**Point defects in crystals that contain cobalt: density of states near the Fermi level, defect formation energy, maximum shift of a host atom and outward shift of the neighbours**

Below you'll find the density of states near the Fermi level, defect formation energy, maximum shift of a host atom and outward shift of the neighbours of 15 point defects in crystals that contain cobalt. Everything was calculated in the unnamed code at the PBEsol level.

| crystal | crystal structure | defect | DOS within 0.4 eV of the Fermi level (states/eV per atom) | defect formation energy (eV) | max. shift of a host atom (Å) | mean outward shift of neighbours (Å) |
|---|---|---|---|---|---|---|
| CoNi3Si8 | Cmmm | Si vacancy (next to 2 Co, 2 Ni and 6 Si), cell of 23 atoms | 0.265 | 1.880 | 0.1 | −0.01 |
| Al6CoNiCu2 | P3m1 | Al vacancy (next to 6 Al, 3 Co and 3 Cu), cell of 29 atoms | 0.317 | 2.895 | 0.1 | −0.05 |
| Co3NiSi3Ge | R3 | Ni vacancy, cell of 31 atoms | 0.365 | 1.286 | 0.1 | −0.04 |
| CoNiSiGe | Pmn2_1 | Si-on-Ge antisite, cell of 32 atoms | 0.375 | −0.544 | 0.1 | −0.05 |
| ThCoSi3 | I4mm | Th-on-Co antisite, cell of 25 atoms | 0.557 | 7.407 | 1.0 | 0.32 |
| GaFe3Co4 | P4/mmm | Ga-on-Fe antisite (site 3 of 3), cell of 32 atoms | 0.639 | −0.473 | 0.0 | 0.03 |
| HfCoNiSi2 | C2/m | Si vacancy (next to 1 Co, 3 Ni and 1 Si), cell of 29 atoms | 0.643 | 2.808 | 0.3 | −0.16 |
| FeCoB2 | Pmn2_1 | Co-on-Fe antisite, cell of 32 atoms | 0.668 | 0.007 | 0.0 | −0.01 |
| LiSc2Co | Heusler | Sc-on-Li antisite, cell of 32 atoms | 0.702 | 0.829 | 0.1 | 0.09 |
| ZrTiCoSi2 | I-4m2 | Co vacancy, cell of 24 atoms | 0.869 | 1.784 | 0.2 | −0.06 |
| Fe8Co3Ni | Pm-3m | Ni-on-Co antisite, cell of 24 atoms | 0.915 | 0.007 | 0.0 | 0.01 |
| CoRuMo2 | P4/mmm | Ru-on-Co antisite, cell of 32 atoms | 0.920 | 0.065 | 0.0 | 0.03 |
| Fe6Co3Ni2Pd | Cmmm | Ni-on-Fe antisite (next to 4 Co, 4 Fe and 4 Ni), cell of 24 atoms | 0.990 | −0.190 | 0.0 | −0.02 |
| FeCoNi6 | P4/mmm | Ni vacancy (next to 2 Co, 2 Fe and 8 Ni), cell of 31 atoms | 1.151 | 1.826 | 0.1 | −0.03 |
| TiTa2NbCo8 | P3m1 | Co vacancy (site 3 of 4), cell of 35 atoms | 1.399 | 2.234 | 0.1 | −0.10 |

There's a general trend here: the larger the maximum shift of a host atom, the higher the defect formation energy, more or less. The Si-on-Ge antisite in CoNiSiGe and the Ru-on-Co antisite in CoRuMo2 don't follow the trend. The maximum shift of a host atom of the Si-on-Ge antisite in CoNiSiGe is 0.1 Å, that of the Ru-on-Co antisite in CoRuMo2 0.0 Å, yet the Si-on-Ge antisite in CoNiSiGe has the lower defect formation energy: −0.544 eV against 0.065 eV.

There's a further exception with the Al vacancy in Al6CoNiCu2 and the Co vacancy in ZrTiCoSi2. The maximum shift of a host atom of the Co vacancy in ZrTiCoSi2 (0.2 Å) is larger than that of the Al vacancy in Al6CoNiCu2 (0.1 Å), and yet the defect formation energy of the Co vacancy in ZrTiCoSi2, 1.784 eV, is lower than that of the Al vacancy in Al6CoNiCu2, 2.895 eV. Of the crystals listed, 5 contain iron. Their defect formation energy averages 0.235 eV, against 2.064 eV for the remaining ones. The range of defect formation energy runs from −0.544 eV for the Si-on-Ge antisite in CoNiSiGe up to 7.407 eV for the Th-on-Co antisite in ThCoSi3. All defects are taken as neutral. Their energies refer to exchanging atoms with the pure elements.